## Calculated longitudinal speed of sound, transverse speed of sound and shear modulus for crystals that contain aluminium

Calculated with MACE-MPA-0 in MACE: longitudinal speed of sound, transverse speed of sound and shear modulus for 13 crystals that contain aluminium. Mean atomic mass is not a calculated result. It follows from the formula.

| crystal | longitudinal speed of sound (km/s) | transverse speed of sound (km/s) | shear modulus (GPa) | mean atomic mass (u) |
|---|---|---|---|---|
| AlGa (R-3m) | 4.5 | 1.885 | 16 | 48 |
| Al4As3PO16 (I-4) | 4.4 | 2.784 | 19 | 26 |
| NaAl2Ag3B2S8 (C2) | 5.1 | 2.462 | 22 | 42 |
| AlInP6O18 (P1) | 6.2 | 3.866 | 45 | 24 |
| AlInO3 (R-3c) | 6.3 | 2.847 | 50 | 38 |
| ScAlIn2O6 (P4/mmm) | 6.1 | 3.073 | 52 | 40 |
| YAlGaN3 (Cm) | 7.0 | 3.661 | 65 | 38 |
| LaNbAlPbO6 (P4_2/mmc) | 6.1 | 2.996 | 67 | 56 |
| Al4CoNi2Pt (P4/mmm) | 5.9 | 2.912 | 67 | 60 |
| AlNi (P4/mmm) | 6.7 | 3.437 | 70 | 43 |
| YScAlInN4 (Cm) | 6.8 | 3.744 | 78 | 41 |
| Al2Ir (P-62m) | 5.6 | 2.966 | 82 | 82 |
| Nb2AlGa5 (Cmmm) | 6.1 | 3.585 | 96 | 70 |

On the whole, longitudinal speed of sound follows transverse speed of sound: the higher the transverse speed of sound, the higher the longitudinal speed of sound, with exceptions. ScAlIn2O6 and AlInO3 go against this: ScAlIn2O6 has the higher transverse speed of sound (3.073 km/s against 2.847 km/s) but the lower longitudinal speed of sound (6.1 km/s against 6.3 km/s). A further exception is AlInP6O18 versus YAlGaN3. Despite the higher transverse speed of sound of AlInP6O18, 3.866 km/s against 3.661 km/s, its longitudinal speed of sound is lower, 6.2 km/s against 7.0 km/s. AlInP6O18 has the highest transverse speed of sound at 3.866 km/s. AlGa has the lowest transverse speed of sound at 1.885 km/s.